Using GPAW 26.7.0 with PBEsol, we calculated the band gap, shear modulus and elastic constant C44 of 8 crystals of space group P-43m. The results are tabulated here.

| crystal | band gap (eV) | shear modulus (GPa) | C44 (GPa) |
|---|---|---|---|
| Ge7Sn | 0.00 | 40.75 | 49.85 |
| Si3Ge4Sn | 0.22 | 47.52 | 57.88 |
| Mn4Se3S | 0.00 | 12.94 | 18.48 |
| Mg3Ag2Te4 | 0.81 | 10.68 | 13.86 |
| Sn5C3 | 0.00 | 37.01 | 43.11 |
| Li3GaPbTe4 | 0.57 | 8.37 | 8.48 |
| CdHg3Te4 | 0.00 | 13.99 | 20.24 |
| Tl4SnS4 | 0.90 | 3.89 | 2.32 |

In general, band gap falls as shear modulus rises in this set. An exception is Si3Ge4Sn, whose shear modulus of 47.52 GPa exceeds that of Mn4Se3S (12.94 GPa), yet whose band gap (0.22 eV) is larger than that of Mn4Se3S (0.00 eV). With PBEsol, calculated band gaps tend to fall below measured values.